### Crystals that contain tin: electronic permittivity and band gap

This report covers 8 crystals that contain tin. Their electronic permittivity and band gap were obtained from r2SCAN+D3(BJ) calculations carried out with the unnamed plane-wave code. We did not relax the structures with the same method. They had been relaxed with r2SCAN before these calculations. Unlike the other columns, the mean atomic mass needs no calculation. It follows from the formula.

\begin{tabular}{lrrrr}
\hline
crystal & structure & electronic relative permittivity & mean atomic mass (u) & band gap (eV) \\
\hline
Mg2GeSnO6 & R3 & 3.494 & 33.59 & 4.018 \\
Ge3SnO8 & Immm & 4.098 & 38.72 & 2.090 \\
CsSnCl3 & Pnma & 3.396 & 71.59 & 3.474 \\
Cs4Sn4BrCl11 & Pm & 3.436 & 73.82 & 3.373 \\
SnO2 & C2/m & 3.782 & 50.24 & 1.832 \\
Cs4Sn4Br5Cl7 & Pm & 3.556 & 82.71 & 3.232 \\
GeSn3O8 & Immm & 4.148 & 46.40 & 1.775 \\
CsSnBr3 & Pnma & 3.809 & 98.27 & 2.840 \\
\hline
\end{tabular}

Sorted from the highest electronic permittivity to the lowest electronic permittivity, the list starts with GeSn3O8 at 4.148 and ends with CsSnCl3 at 3.396. If you compare two crystals from the table, the one with the larger band gap usually has the lower electronic permittivity. Compare Mg2GeSnO6 with CsSnCl3. Although Mg2GeSnO6 has a larger band gap (4.018 eV versus 3.474 eV), its electronic permittivity is higher (3.494 versus 3.396). The mean electronic permittivity is 3.463 among the 3 crystals that contain chlorine and 3.866 among the rest.